This table holds maximum zone-centre phonon frequency without LO shift and lattice parameter c of 13 crystals of space group R3m that contain bromine. None of it is measured. I calculated everything with PBE+D3(BJ) in VASP. Unlike the other columns, the mean atomic mass needs no calculation. The formula gives it.

```
crystal,mean atomic mass (u),"max. phonon at Γ, no LO shift (cm⁻¹)",c (Å)
Mg2PBr,39.9,408.9,20.431
Al2PBr,41.2,482.4,23.511
Zr2BrN2Cl,54.3,603.9,28.360
Zn2PBr,60.4,353.1,20.347
Mg2SbBr,62.6,296.6,19.858
Ga2PBr,62.6,383.9,23.832
ZnCdAsBr,83.2,253.1,20.249
MoAsBr,83.6,307.8,19.310
Mg2BiBr,84.4,266.4,19.508
In2PBr,85.1,328.1,25.220
Cd2AsBr,94.9,207.7,21.313
WPBr,98.2,398.5,18.490
Hg2AsBr,139.0,186.2,21.837
```

Where the mean atomic mass is higher, the maximum zone-centre phonon frequency without LO shift is mostly lower. Compare WPBr and Mg2SbBr. The mean atomic mass of WPBr is higher (98.2 u against 62.6 u), but its maximum zone-centre phonon frequency without LO shift, 398.5 cm⁻¹, is higher than that of Mg2SbBr, 296.6 cm⁻¹. The maximum zone-centre phonon frequency without LO shift decreases steadily along Al2PBr 482.4 cm⁻¹, Ga2PBr 383.9 cm⁻¹, In2PBr 328.1 cm⁻¹, where only one element changes, down its group. Mean maximum zone-centre phonon frequency without LO shift: 238.7 cm⁻¹ for the 4 crystals that contain arsenic, 391.3 cm⁻¹ for the rest.